### Point defects in crystals that contain oxygen: outward shift of the neighbours, density of states near the Fermi level and maximum shift of a host atom

The table below lists the outward shift of the neighbours, density of states near the Fermi level and maximum shift of a host atom of 9 point defects in crystals that contain oxygen, all calculated with PBE in the unnamed code.

| crystal | crystal structure | defect | mean outward shift of neighbours (Å) | DOS within 0.4 eV of the Fermi level (states/eV per atom) | max. shift of a host atom (Å) |
|---|---|---|---|---|---|
| In2CO | R3m | In vacancy (next to 1 C and 3 O), cell of 27 atoms | 0.651 | 0.252 | 1.11 |
| Ba3Sr3GaBiO2 | P-4m2 | Sr vacancy (12-fold site), cell of 29 atoms | 0.276 | 0.363 | 0.53 |
| GaInCuO4 | R3m | In vacancy, cell of 27 atoms | 0.211 | 0.433 | 0.23 |
| IrWO5 | Amm2 | W vacancy, cell of 27 atoms | 0.176 | 0.473 | 0.62 |
| Hf5N5O2 | C2/m | N vacancy (site 2 of 3), cell of 35 atoms | 0.093 | 0.140 | 0.12 |
| Ba2ZrNbO6 | P4/mmm | O vacancy (next to 1 Nb and 1 Zr), cell of 29 atoms | 0.012 | 0.288 | 0.05 |
| Sr2CuO3 | Immm | O vacancy (next to 2 Cu), cell of 29 atoms | -0.072 | 0.145 | 0.16 |
| Ca3Cu2Cl2O4 | I4/mmm | O vacancy, cell of 43 atoms | -0.095 | 0.135 | 0.17 |
| CuO | P4_2/mmc | O vacancy, cell of 31 atoms | -0.134 | 0.590 | 0.14 |

There is a tendency for the maximum shift of a host atom and the outward shift of the neighbours to rise together: crystals with a larger maximum shift of a host atom usually have a larger outward shift of the neighbours. The O vacancy in Ca3Cu2Cl2O4 and the N vacancy in Hf5N5O2 go against this. Although the O vacancy in Ca3Cu2Cl2O4 has the larger maximum shift of a host atom of the two (0.17 Å and 0.12 Å), its outward shift of the neighbours of -0.095 Å is smaller than the 0.093 Å of the N vacancy in Hf5N5O2. If we take the 4 crystals that contain copper, their outward shift of the neighbours averages -0.023 Å. For the rest of the table the average is 0.242 Å.